**Calculated volume per atom and formation energy of crystals that contain indium**

The table lists the volume per atom and formation energy of 10 crystals that contain indium, calculated with r2SCAN in VASP. The mean atomic mass is given for reference. It comes from the formula, not from the calculations.

```
crystal              mean atomic mass (u)  volume per atom (Å³)  formation energy (eV/atom)
InBO3 (R-3c)                           35                10.535                     -2.3136
Mg3ScAl3In2O12 (Cm)                    30                11.028                     -2.9444
Y3Sc2InN6 (Cm)                         46                13.294                     -1.7025
ScAl3In4N8 (Pm)                        44                13.441                     -0.8286
Sc3InN (Pm-3m)                         53                17.784                     -1.2951
AlIn2P2N (Pm)                          55                19.801                     -0.3588
AlInS3 (Cm)                            48                21.084                     -0.9543
Al3GaIn2Sb3As3 (Cm)                    81                27.754                     -0.3191
In3AgSbAsSe2 (Pmm2)                   101                29.960                     -0.3957
Al2In4Sb5As (P3m1)                    100                32.088                     -0.2329
```

The mean atomic mass and the volume per atom tend to rise together. Where the mean atomic mass is higher, the volume per atom is mostly larger. The tendency does not hold for InBO3 and Mg3ScAl3In2O12. Although InBO3 has the higher mean atomic mass, 35 u against 30 u, its volume per atom of 10.535 Å³ is smaller than the 11.028 Å³ of Mg3ScAl3In2O12. The volume per atom is largest for Al2In4Sb5As, at 32.088 Å³, and smallest for InBO3, at 10.535 Å³.

Whether all listed crystals can be made is not established by these calculations. Some are known only on paper.